## Calculated elastic constant C12 and formation energy of crystals that contain silver

Calculated values of elastic constant C12 and formation energy are tabulated for 18 crystals that contain silver. The method is PET-OMat-S and the program UPET.

```
crystal	structure	C12 (GPa)	formation energy (eV/atom)
InAgAu2Sn	P3m1	66.5	-0.11
InAgAu3	P3m1	102.0	-0.08
GaAgHg2S4	I-42m	47.2	-0.32
Ag3Pt	Cu3Au type	108.3	-0.01
BeAg2SnS4	I-4	53.0	-0.45
MnBe3AgAu3	R3	151.3	-0.04
NiAg2Au4Pt	P4/mmm	60.3	0.03
Ti2AgPt	P4/mmm	90.6	-0.41
MgCd2Ag	Heusler	61.7	-0.08
In4CuAg	I422	41.8	0.01
InAg2Au	Heusler	92.1	-0.06
Mn2GaAg4Sn	R-3m	73.8	0.12
TiCu2Ag	Heusler	120.9	0.00
Ba3AgN	P6_3/mmc	16.3	-0.32
InNiAgPd	P3m1	85.2	0.03
MnNiAgGe	F-43m	112.5	0.10
Co2NiAg	P4mm	76.7	0.19
GaAg3Pd3Sb	R3m	109.7	-0.14
```

Across this table, the formation energy gives no clear guide to the elastic constant C12. The mean elastic constant C12 is 112.5 GPa over the 3 crystals that contain manganese and 75.5 GPa over the remainder. Of all the entries, MnBe3AgAu3 has the highest elastic constant C12, at 151.3 GPa. The lowest is that of Ba3AgN, at 16.3 GPa.